For each of 9 point defects in crystals that contain arsenic, the table gives the change in volume per atom and distance to the site's neighbours as calculated with PET-MAD-S 1.6 in UPET 0.3.1.

```
crystal      crystal structure                                             defect  change in volume (%)  mean distance to neighbours (Å)
Cd2AsCl                    R3m    25% S, +2.4% biaxial strain in the (0001) plane                 −1.35                           2.6372
Ga2SbAs                   Pmm2  12.5% Ge, −0.8% biaxial strain in the (100) plane                 −0.85                           2.4119
SnAs                 rock salt                          P-doped, cell of 32 atoms                 −0.64                           2.8275
CdPd5As                 P4/mmm                                              5% Zn                 −0.05                           2.8277
Al5Ga3AsP7                 R3m                         Zn-doped, cell of 48 atoms                  0.04                           2.3697
Al2Ga4SbAs5                 Pm                         Te-doped, cell of 48 atoms                  0.18                           2.6862
Ga4As3N                  P-43m                         Se-doped, cell of 32 atoms                  0.58                           2.5369
AlGa5As2P4                P3m1                         Pb-doped, cell of 36 atoms                  2.19                           2.6550
Ga3In2As5                  R3m                                           6.67% Bi                  2.20                           2.7460
```

The distance to the site's neighbours ranges from 2.3697 Å for Zn-doped Al5Ga3AsP7 to 2.8277 Å for CdPd5As with 5% Zn. No clear relation between change in volume per atom and distance to the site's neighbours appears in this table. Within the table, the 6 crystals that contain gallium show a mean distance to the site's neighbours of 2.5676 Å, compared with 2.7641 Å for those that do not.